For 7 crystals of space group P-3m1 I have computed the band gaps with HSE06@PBE, using GPAW 26.7.0. The results are collected in the table below. I did not relax the structures with the method used for the properties but beforehand, with PBE+D3(BJ). I have included the mean atomic mass for reference. It is taken from the formula, not computed.

| crystal | band gap (eV) | mean atomic mass (u) |
|---|---|---|
| HC | 4.86 | 6.5 |
| ZnCd2Br6 | 3.87 | 85.5 |
| CdBr2 | 3.85 | 90.7 |
| Al2HgSiO6 | 1.83 | 37.9 |
| CdB2I8 | 1.32 | 104.5 |
| W2Te3Se | 0.81 | 138.2 |
| W2TeS3 | 0.69 | 98.6 |

No crystal in the table exceeds HC in band gap (4.86 eV), and none falls below W2TeS3 (0.69 eV). I find that mean atomic mass and band gap tend to move in opposite directions: where the mean atomic mass is higher, the band gap is usually smaller. A counterexample: ZnCd2Br6 (mean atomic mass 85.5 u, band gap 3.87 eV) and Al2HgSiO6 (mean atomic mass 37.9 u, band gap 1.83 eV). The mean atomic mass of ZnCd2Br6 is higher, yet its band gap is larger.